# Results for films with (110) faces, ionisation energy, electron affinity and band gap

For 14 films with (110) faces, ionisation energy, electron affinity and band gap were computed with LDA, using GPAW, and are collected below. Before these calculations, all crystal structures had been relaxed with r2SCAN.

```
crystal       crystal structure              film  ionisation energy (eV)  electron affinity (eV)  band gap (eV)
TiCoBi(110)        half-Heusler            10.5 Å                   4.455                    4.25            0.2
HgSe(110)           zinc blende            13.0 Å                   5.503                    5.25            0.3
HgTe(110)           zinc blende            13.8 Å                   5.111                    4.78            0.3
InCuSe2(110)              I-42d             8.2 Å                   5.276                    4.67            0.6
PbTe(110)             rock salt            13.7 Å                   4.998                    4.25            0.7
SiGe(110)           zinc blende  15.9 Å, H-capped                   4.403                    3.53            0.9
ZnO(110)            zinc blende             8.0 Å                   6.247                    5.05            1.2
InAs(110)           zinc blende             4.3 Å                   5.213                    3.69            1.5
SnC(110)            zinc blende  10.8 Å, H-capped                   4.617                    2.99            1.6
SrCaTe2(110)             P4/mmm             9.7 Å                   4.756                    2.98            1.8
C(110)                  diamond   8.8 Å, H-capped                   3.317                    1.16            2.2
ZnS(110)            zinc blende             9.5 Å                   6.218                    4.00            2.2
SiO2(110)                rutile            14.8 Å                   8.180                    4.23            4.0
RbNaF2(110)              P4/mmm            13.2 Å                   5.872                    1.35            4.5
```

Of all entries, HgSe(110) comes out with the largest electron affinity (5.25 eV) and C(110) with the smallest electron affinity (1.16 eV). There is a general tendency for a larger electron affinity to come with a smaller band gap.

Not every pair follows the tendency. The electron affinity of SiO2(110) is larger than that of SnC(110) (4.23 eV versus 2.99 eV), while its band gap of 4.0 eV is larger than the 1.6 eV of SnC(110). With almost equal electron affinity, 4.25 eV for PbTe(110) and 4.23 eV for SiO2(110), the two still end up far apart in band gap, at 0.7 eV and 4.0 eV.